The electron affinity, minimum direct gap and ionisation energy of sheets that contain selenium

Calculations with PBEsol+D3(BJ) in PySCF give the electron affinity, minimum direct gap and ionisation energy for each of the 6 sheets that contain selenium in the table. Before these calculations, the structures had been relaxed with PBE+D3(BJ).

```
crystal              form  electron affinity (eV)  minimum direct gap (eV)  ionisation energy (eV)
BiSb3Te4Se2      2 layers                     4.5                    0.458                    4.89
GaSe             4 layers                     4.2                    1.015                    5.17
Bi2Se3           2 layers                     5.1                    0.508                    5.61
InSe             2 layers                     4.7                    1.017                    5.62
GeSnSe2S2    single layer                     5.6                    0.366                    5.83
Al2SeS       single layer                     4.1                    2.586                    5.98
```

Crystals with a larger electron affinity tend to have a smaller minimum direct gap, though not without exception. An exception can be seen in Bi2Se3 and BiSb3Te4Se2. With an electron affinity of 5.1 eV against 4.5 eV, Bi2Se3 has the larger electron affinity, and still its minimum direct gap is larger: 0.508 eV against 0.458 eV for BiSb3Te4Se2. With 5.6 eV, the electron affinity of GeSnSe2S2 is the largest in the table. The electron affinity of Al2SeS, 4.1 eV, is the smallest.